The ionisation energy, effective electron mass and mean nearest-neighbour distance of 12 single layers, calculated at the r2SCAN level with the unnamed code, are listed in the table.

| crystal | ionisation energy (eV) | electron mass (mₑ) | mean nearest-neighbour distance (Å) |
|---|---|---|---|
| RbNbCl6 | 8.00 | 1.33 | 2.51 |
| CrClO | 6.47 | 1.22 | 2.09 |
| SnSeS | 6.51 | 0.34 | 2.63 |
| In6Se5S | 6.29 | 0.21 | 2.62 |
| Pb3BiSb5Te12 | 5.32 | 0.11 | 3.09 |
| PbBi2Te4 | 5.64 | 0.11 | 3.14 |
| GaIn3Se3S | 6.24 | 0.20 | 2.53 |
| Pb3Bi5SbTe12 | 5.55 | 0.11 | 3.11 |
| PbSO3 | 5.89 | 1.13 | 1.69 |
| Zr3SnS8 | 6.92 | 0.18 | 2.57 |
| PbSb2Te4 | 5.26 | 0.11 | 3.09 |
| TiS3 | 5.57 | 0.63 | 2.24 |

A broad inverse correlation between mean nearest-neighbour distance and effective electron mass is observed, with a larger mean nearest-neighbour distance mostly going together with a smaller effective electron mass. An exception is provided by RbNbCl6 and PbSO3: RbNbCl6 has the larger mean nearest-neighbour distance (2.51 Å against 1.69 Å), yet its effective electron mass is larger (1.33 mₑ against 1.13 mₑ). Averaged over the 4 crystals that contain tellurium, the effective electron mass amounts to 0.11 mₑ. The average over the rest of the table is 0.66 mₑ.